Using the unnamed code at the HSE06 level, I obtained the work function and density of states near the Fermi level of 12 films with (100) faces, as listed below. The geometries come from a prior relaxation with r2SCAN.

```
crystal        crystal structure    film  work function (eV)  DOS within 0.2 eV of the Fermi level (states/eV per atom)
Nb8Au(100)                I4/mmm   4.8 Å               3.582                                                       0.58
ZrCoBC(100)               P4/nmm   5.0 Å               4.290                                                       0.39
YScSb(100)                P4/nmm   4.3 Å               3.405                                                       0.96
V8Au(100)                 I4/mmm   4.4 Å               3.675                                                       0.65
TiMo8(100)                I4/mmm   9.4 Å               4.057                                                       0.52
La4InTe3(100)             I4/mmm  16.0 Å               3.079                                                       0.33
TaPd8(100)                I4/mmm   4.1 Å               4.372                                                       0.44
GaNi7P2(100)              I4/mmm   7.2 Å               4.676                                                       0.32
VO2(100)                    Pnma  13.9 Å               6.924                                                       0.06
YCu2Si2(100)              I4/mmm   7.9 Å               4.168                                                       0.31
ScPd7As2(100)             I4/mmm   4.0 Å               4.385                                                       0.32
AlCu3Pt4(100)             I4/mmm   3.9 Å               5.164                                                       0.22
```

In most cases, the crystal with the higher density of states near the Fermi level has the smaller work function. Not every pair follows this. For V8Au(100) the density of states near the Fermi level is 0.65 states/eV per atom and for La4InTe3(100) it is 0.33 states/eV per atom, so V8Au(100) has the higher density of states near the Fermi level, yet the work function of V8Au(100), 3.675 eV, is larger than that of La4InTe3(100), 3.079 eV. The work function ranges from 3.079 eV for La4InTe3(100) up to 6.924 eV for VO2(100).